## Defect formation energy and density of states near the Fermi level across a set of point defects in crystals that contain silicon

Using VASP with r2SCAN, the defect formation energy and density of states near the Fermi level were calculated for 20 point defects in crystals that contain silicon. The table below shows what came out.

| crystal | crystal structure | defect | defect formation energy (eV) | DOS within 0.4 eV of the Fermi level (states/eV per atom) |
|---|---|---|---|---|
| Si4Sn3 | R3m | O interstitial, cell of 43 atoms | -3.885 | 0.123 |
| Ni3PtSi4 | Pm | Pt-on-Ni antisite (site 3 of 3), cell of 32 atoms | -0.387 | 0.277 |
| TaWSi4 | Cmmm | Ta-on-W antisite, cell of 36 atoms | -0.251 | 0.227 |
| ZrPt3Si4 | Pm | Pt-on-Si antisite (site 4 of 4), cell of 32 atoms | -0.106 | 0.373 |
| ZrCuSi2 | P4/nmm | Si-on-Cu antisite, cell of 32 atoms | 0.184 | 0.228 |
| TiNb2MoSi8 | C222 | Si vacancy (next to 1 Mo, 2 Nb, 9 Si and 2 Ti), cell of 23 atoms | 1.645 | 0.358 |
| NbSiC2 | R3m | C vacancy (next to 1 Nb and 3 Si), cell of 27 atoms | 1.729 | 0.372 |
| WSiGe | Cm | Si vacancy (next to 5 Ge and 5 W), cell of 35 atoms | 1.739 | 0.296 |
| LaIrSi3 | I4mm | Si vacancy (5-fold site), cell of 24 atoms | 1.829 | 0.301 |
| SiGe2Pb | Pmn2_1 | Pb vacancy, cell of 31 atoms | 1.850 | 0.239 |
| Ti3WSi8 | Amm2 | Ti vacancy (site 2 of 2), cell of 35 atoms | 1.984 | 0.315 |
| Pt3IrSi4 | Pm | Ir vacancy, cell of 31 atoms | 2.121 | 0.194 |
| W3MoSi7Ge | Pm | Si vacancy (site 2 of 7), cell of 23 atoms | 2.711 | 0.353 |
| SiP2 | Pa-3 | Si vacancy, cell of 23 atoms | 3.041 | 0.294 |
| HfTi3Si8 | Amm2 | Ti vacancy (site 2 of 2), cell of 35 atoms | 3.086 | 0.248 |
| Ta2W2Si5Ge3 | Pm | Ta vacancy (next to 3 Ge and 7 Si), cell of 23 atoms | 3.603 | 0.299 |
| Nb10Si6C | P-31m | Nb vacancy (site 3 of 3), cell of 33 atoms | 3.762 | 0.442 |
| TiTaSi4 | F222 | Ti vacancy, cell of 47 atoms | 3.979 | 0.278 |
| BaSi2 | CdI2 type | Ba interstitial, cell of 55 atoms | 5.458 | 0.346 |
| ZrSiO | P4/nmm | O vacancy, cell of 23 atoms | 5.581 | 0.213 |

The density of states near the Fermi level spans a range from 0.123 states/eV per atom for the O interstitial in Si4Sn3 up to 0.442 states/eV per atom for the Nb vacancy in Nb10Si6C. These are the lowest and highest values in the table. It is natural to ask whether the defect formation energy and the density of states near the Fermi level are linked. For the crystals in this table, there is no clear sign that they are. The 3 crystals that contain niobium have a mean density of states near the Fermi level of 0.391 states/eV per atom, while the rest have a mean of 0.271 states/eV per atom.